**Crystals of space group P-43m that contain arsenic: minimum direct gap, mean nearest-neighbour distance and density**

The table below gives the minimum direct gap, mean nearest-neighbour distance and density of 7 crystals of space group P-43m that contain arsenic, calculated with PBEsol in Quantum ESPRESSO.

```
crystal,minimum direct gap (eV),mean nearest-neighbour distance (Å),density (g/cm³)
In4AsP3,0.302,2.56,5.00
B4AsN3,0.408,1.69,4.33
Ga3AlAs4,0.731,2.45,4.89
Ga4AsP3,1.149,2.37,4.48
Al4AsP3,1.150,2.38,2.73
GaAl3As4,1.216,2.46,4.09
Al4As3P,1.220,2.41,3.39
```

The density is highest for In4AsP3 and lowest for Al4AsP3, at 5.00 g/cm³ and 2.73 g/cm³. There is a general tendency for the density to be lower where the minimum direct gap is larger. This does not hold for Ga3AlAs4 and B4AsN3. The minimum direct gap of Ga3AlAs4 is larger, at 0.731 eV against 0.408 eV, but its density is higher, at 4.89 g/cm³ against 4.33 g/cm³.